## Calculated density and volume per atom of crystals of space group P6/mmm

For 14 crystals of space group P6/mmm, the density and volume per atom given in the table were obtained from rSCAN calculations performed with VASP. The mean atomic mass requires no calculation, as it is fixed by the chemical formula.

```
crystal   mean atomic mass (u)  density (g/cm³)  volume per atom (Å³)
SrPt5                   177.17            15.70                18.739
BaSrPt10                181.31            15.78                19.083
LaPd5                   111.83            10.08                18.422
YP2                      50.28             4.50                18.565
YC2                      37.64             5.80                10.785
TaB2                     67.52            12.28                 9.127
LaCu5                    76.11             8.11                15.576
YB2                      36.84             5.07                12.071
VB2                      24.19             5.17                 7.763
YNi5                     63.73             8.03                13.184
LaFe3Si2                 60.44             6.52                15.381
MoB2                     39.19             7.45                 8.732
YSi2                     48.36             4.22                19.025
BaAu5                   187.03            13.87                22.394
```

- Among the crystals in the table, BaSrPt10 has the highest density (15.78 g/cm³), whereas YSi2 has the lowest (4.22 g/cm³).
- A higher density is mostly found in crystals whose mean atomic mass is also higher.
- This trend does not hold for every pair, however. Of YP2 and YC2, YP2 has the higher mean atomic mass (50.28 u against 37.64 u), yet its density (4.50 g/cm³) is lower than that of YC2 (5.80 g/cm³).
- The volume per atom accounts for the order of the densities. With 18.565 Å³ against 10.785 Å³, the atoms of YP2 occupy more space than those of YC2, which makes YP2 the less dense crystal despite its heavier atoms.
- An additional exception appears for YSi2 and VB2, where the higher mean atomic mass belongs to YSi2 (48.36 u, as opposed to 24.19 u) even though the density of YSi2 is lower (4.22 g/cm³ compared with 5.17 g/cm³).
- The atoms of YSi2 take up more room than those of VB2 (19.025 Å³ against 7.763 Å³ per atom), and this outweighs their greater mass, so that YSi2 is the less dense of the two.
- The 5 crystals that contain yttrium have a mean density of 5.52 g/cm³, while the remaining ones average 10.55 g/cm³.